### Crystals of space group P-3m1, calculated maximum zone-centre phonon frequency without LO shift, bulk modulus and elastic constant C13

Calculated maximum zone-centre phonon frequency without LO shift, bulk modulus and elastic constant C13 for 8 crystals of space group P-3m1. Method PET-MAD-S 1.6, program UPET 0.3.1. The mean atomic mass needs no calculation and is given from the formula.

| crystal | mean atomic mass (u) | max. phonon at Γ, no LO shift (cm⁻¹) | bulk modulus (GPa) | C13 (GPa) |
|---|---|---|---|---|
| Lu2ScCd9 | 117.2 | 175.27 | 61.47 | 36.93 |
| KAgI2 | 100.2 | 136.42 | 21.52 | 15.30 |
| HfTa2N3 | 97.1 | 557.31 | 253.74 | 209.33 |
| HfTa5C6 | 96.3 | 649.63 | 251.87 | 186.89 |
| Zr3C2 | 59.5 | 571.59 | 118.57 | 47.26 |
| Be2PbP2 | 57.4 | 485.02 | 71.90 | 38.20 |
| Nb4Al2CN | 56.5 | 628.21 | 178.99 | 120.72 |
| Li2AgHF2 | 26.8 | 1009.54 | 57.13 | 25.34 |

Order by elastic constant C13 and order by bulk modulus are identical. Range of elastic constant C13: from 15.30 GPa for KAgI2 to 209.33 GPa for HfTa2N3.